Data on formation energy and density of states near the Fermi level for crystals that contain germanium

Calculations with PBEsol in GPAW 26.7.0 supplied the formation energy and density of states near the Fermi level shown here for 10 crystals that contain germanium. Only the formula is needed for the mean atomic mass, so it is not a result of the calculations.

| crystal | structure | mean atomic mass (u) | formation energy (eV/atom) | DOS within 0.2 eV of the Fermi level (states/eV per atom) |
|---|---|---|---|---|
| TiTa2Si3Ge3 | C2 | 79.1 | -0.496 | 0.250 |
| Ni3RuSiGe3 | Pm | 65.4 | -0.422 | 0.271 |
| TiTaGe4 | F222 | 86.6 | -0.421 | 0.326 |
| Ni3SiGe | Cmcm | 55.4 | -0.418 | 0.403 |
| NiPtIr2Ge4 | Pm | 116.1 | -0.417 | 0.216 |
| W2Si3Ge | Amm2 | 87.4 | -0.321 | 0.115 |
| CoAgGe2 | Pmn2_1 | 78.0 | 0.045 | 0.401 |
| GePbAs2 | Fdd2 | 107.4 | 0.053 | 0.370 |
| Ge5Pb3 | Cm | 123.1 | 0.264 | 0.386 |
| GeC | NiAs type | 42.3 | 1.267 | 0.265 |

Sorted by mean atomic mass, the crystals fall in no recognizable order of density of states near the Fermi level. For TiTaGe4 and W2Si3Ge, the mean atomic mass hardly differs (86.6 u against 87.4 u), while the density of states near the Fermi level does (0.326 states/eV per atom against 0.115 states/eV per atom). At 0.403 states/eV per atom, the density of states near the Fermi level of Ni3SiGe is the highest listed. W2Si3Ge sits at the other end with 0.115 states/eV per atom.